The gap between filled and empty levels, maximum shift of a host atom, defect formation energy and outward shift of the neighbours of 8 point defects in crystals that contain tin were calculated with r2SCAN in the unnamed code, and the results are collected in the following table.

| crystal | crystal structure | defect | gap between filled and empty levels (eV) | max. shift of a host atom (Å) | defect formation energy (eV) | mean outward shift of neighbours (Å) |
|---|---|---|---|---|---|---|
| Sn3Te2S | P-3m1 | Te-on-S antisite, cell of 24 atoms | 0.00 | 0.14 | 0.4 | 0.1 |
| Si5Ge7Sn2 | Imm2 | Ge-on-Sn antisite, cell of 28 atoms | 0.38 | 0.16 | −0.2 | −0.1 |
| Al2Ga2SnO8 | C2/m | Al vacancy, cell of 38 atoms | 0.58 | 0.28 | 13.1 | 0.2 |
| Si2SnC3 | Cm | C-on-Si antisite (site 3 of 4), cell of 24 atoms | 0.71 | 0.35 | 5.3 | −0.1 |
| SnPS3 | Pc | S-on-P antisite (site 2 of 2), cell of 40 atoms | 0.61 | 0.48 | 2.9 | 0.2 |
| Au2SnS3 | Cc | S vacancy (site 1 of 3), cell of 35 atoms | 1.13 | 0.60 | 1.3 | −0.3 |
| SnSiO4 | C222_1 | Si vacancy, cell of 23 atoms | 1.23 | 0.95 | 14.6 | −0.3 |
| SrSnS3 | Pnma | Sn vacancy, cell of 39 atoms | 0.71 | 1.09 | 3.8 | 0.2 |

If we order the crystals by maximum shift of a host atom, the gap between filled and empty levels mostly increases along the list, so a larger maximum shift of a host atom tends to come with a larger gap between filled and empty levels. One exception is the Sn vacancy in SrSnS3 compared with the S vacancy in Au2SnS3. Its maximum shift of a host atom of 1.09 Å exceeds the 0.60 Å of the S vacancy in Au2SnS3, while its gap between filled and empty levels of 0.71 eV is smaller than the 1.13 eV of the S vacancy in Au2SnS3. Of all the crystals in the table, the Sn vacancy in SrSnS3 has the largest maximum shift of a host atom, 1.09 Å, and the Te-on-S antisite in Sn3Te2S the smallest, 0.14 Å. All defects considered here are neutral, and their energies are given for atoms exchanged with the pure elements.